Change in volume per atom and distance to the site's neighbours for cadmium-doped crystals

For each of 8 cadmium-doped crystals, the table gives change in volume per atom and distance to the site's neighbours. These are PBEsol results obtained with VASP 6.6.1.

```
crystal     crystal structure                      defect  change in volume (%)  mean distance to neighbours (Å)
Ga2InSb2As              I-4m2  Cd-doped, cell of 30 atoms                -0.966                           2.7307
GaInSbAs                  R3m  Cd-doped, cell of 28 atoms                -0.946                           2.6879
Al2InP3                  P3m1  Cd-doped, cell of 24 atoms                -0.525                           2.5018
GaInSb2                  P3m1  Cd-doped, cell of 36 atoms                -0.450                           2.7530
AlIn2Sb3                 P3m1  Cd-doped, cell of 36 atoms                -0.445                           2.7551
GaInN2                    R3m  Cd-doped, cell of 28 atoms                 0.109                           2.1865
Ga2HgTe4                  I-4  Cd-doped, cell of 35 atoms                 0.379                           2.7881
AlGaInP3                 P3m1  Cd-doped, cell of 36 atoms                 0.882                           2.5397
```

Of the crystals listed, Cd-doped Ga2HgTe4 has the largest distance to the site's neighbours and Cd-doped GaInN2 the smallest. In this table, change in volume per atom does not follow distance to the site's neighbours in any clear way.